### Calculated maximum gap near the Fermi level and maximum atomic spin moment of point defects in crystals that contain selenium

We calculated the maximum gap near the Fermi level and maximum atomic spin moment of 11 point defects in crystals that contain selenium with LDA in CP2K 2026.2. The results are collected in the table below. The crystal structures were relaxed beforehand with a different method, r2SCAN.

| crystal | crystal structure | defect | max. gap near the Fermi level (eV) | max. spin moment of an atom (μB) |
|---|---|---|---|---|
| MnGa2Se4 | I-4 | 10% Ge | 0.4 | 4.6 |
| MnSbSe2I | C2/m | Mn-on-Sb antisite, cell of 30 atoms | 0.5 | 4.7 |
| CdSe | wurtzite | 25% Ti | 0.8 | 2.0 |
| Al4SeC2S | I-4 | Sb-doped, cell of 64 atoms | 0.8 | 0.5 |
| GaSe | – | Ga-on-Se antisite, sheet, cell of 36 atoms | 0.8 | 0.3 |
| Ga2SeS2 | I4_1md | Sn-doped, cell of 30 atoms | 0.9 | 0.3 |
| Zn4CdTe4Se | Imm2 | Sb-doped, cell of 50 atoms | 0.9 | 0.6 |
| LaTlSe2 | R-3m | Se-on-Tl antisite, cell of 28 atoms | 1.0 | 1.9 |
| ZnAlGaSe4 | I-4 | Ge-doped, cell of 35 atoms | 1.1 | 0.2 |
| MoSeS | – | 12.5% Cl, sheet | 1.1 | 0.6 |
| Zn2SeS | R3m | Zn vacancy (next to 3 S and 1 Se), cell of 27 atoms | 1.6 | 0.0 |

The table shows a tendency for the maximum atomic spin moment to decrease as the maximum gap near the Fermi level increases. Some crystals do not fit this tendency. Compare the Se-on-Tl antisite in LaTlSe2 and the Ga-on-Se antisite in GaSe. The Se-on-Tl antisite in LaTlSe2 has the larger maximum gap near the Fermi level, 1.0 eV against 0.8 eV. Its maximum atomic spin moment, however, is larger: 1.9 μB against 0.3 μB. The tendency also fails for MoSeS with 12.5% Cl and Sn-doped Ga2SeS2. MoSeS with 12.5% Cl has the larger maximum gap near the Fermi level of the two (1.1 eV and 0.9 eV), yet the maximum atomic spin moment of MoSeS with 12.5% Cl, 0.6 μB, is larger than the 0.3 μB of Sn-doped Ga2SeS2. The maximum atomic spin moment is largest for the Mn-on-Sb antisite in MnSbSe2I, at 4.7 μB, and smallest for the Zn vacancy in Zn2SeS, at 0.0 μB.